### A table of maximum atomic spin moment and formation energy for crystals of space group Pm

Below are 9 crystals of space group Pm. For each one the table gives the maximum atomic spin moment and formation energy, as calculated with PBE in VASP 6.6.1.

| crystal | max. spin moment of an atom (μB) | formation energy (eV/atom) |
|---|---|---|
| AlGa2InCu2O8 | 0.6 | -1.52 |
| InFeH2O4 | 4.0 | -1.22 |
| Hf4V2C3N3 | 0.3 | -1.15 |
| FeCo3Ni2P4 | 0.7 | -0.52 |
| Mg3Co11As6P | 0.3 | -0.33 |
| Mn2In3Rh2Sb | 3.3 | -0.07 |
| Ga2In3Co10Si | 1.7 | 0.03 |
| VSiC2 | 0.6 | 0.06 |
| SrFe2Bi2 | 2.7 | 0.10 |

The highest formation energy in the table belongs to SrFe2Bi2 (0.10 eV/atom). The lowest formation energy belongs to AlGa2InCu2O8 (-1.52 eV/atom). Knowing the maximum atomic spin moment of a crystal in this set tells you little about its formation energy.